The table lists the minimum direct gaps of 8 crystals of two elements, calculated with PBEsol+D3(BJ) in GPAW. Before these calculations, each structure was relaxed with r2SCAN. Unlike the other columns, the mean atomic mass follows directly from the formula.

```
crystal,structure,mean atomic mass (u),minimum direct gap (eV)
MgTe,P4_2/mnm,76,2.17
SiGe7,Amm2,67,0.22
Se2C,C222_1,57,0.84
MgSe,P4_2/mnm,52,2.39
GaN,zinc blende,42,1.80
MgS,P4_2/mnm,28,3.16
AlN,rock salt,20,5.80
MgO,P4_2/mnm,20,3.32
```

- SiGe7 sits at the bottom in minimum direct gap with 0.22 eV. AlN sits at the top with 5.80 eV.
- Where the minimum direct gap is larger, the mean atomic mass is usually lower.
- Compare MgTe and Se2C: minimum direct gap 2.17 eV against 0.84 eV, mean atomic mass 76 u against 57 u. Despite the larger minimum direct gap, MgTe has the higher mean atomic mass.
- Down the group, in the series MgO 3.32 eV, MgS 3.16 eV, MgSe 2.39 eV, MgTe 2.17 eV, the minimum direct gap decreases step by step.